Here we collect calculated values of the volume per atom and density for 9 crystals that contain copper. Every value comes from PBEsol calculations run in Quantum ESPRESSO.

```
crystal        structure  volume per atom (Å³)  density (g/cm³)
Al4NiCuPt2          Cmmm                13.307            9.676
Ti2Al2Cu2PtIr      P-4m2                13.904            9.914
Ti4AlCu3          I4/mmm                14.157            5.998
CuAgPt2          Heusler                14.563           16.008
Cu3P2           P4_2/nmc                14.672            5.717
Cu2AgN            P4/mmm                15.020            6.881
CoCuSn2            P-3m1                17.240            8.666
Li2CuBr3           P-3m1                19.294            4.549
K2CuSbI6           Fm-3m                37.800            4.503
```

The volume per atom and the density tend to move in opposite directions: a larger volume per atom mostly goes with a lower density. One case running against this is CuAgPt2, whose volume per atom (14.563 Å³) exceeds that of Al4NiCuPt2 (13.307 Å³) while its density (16.008 g/cm³) is higher than that of Al4NiCuPt2 (9.676 g/cm³). Although CuAgPt2 has the larger volume per atom, it is denser than Al4NiCuPt2. The reason lies entirely in the mass: the mean atomic mass is 140 u for CuAgPt2 against 78 u for Al4NiCuPt2, and density is mean atomic mass divided by volume per atom. The largest volume per atom in the table belongs to K2CuSbI6, at 37.800 Å³, and the smallest to Al4NiCuPt2, at 13.307 Å³.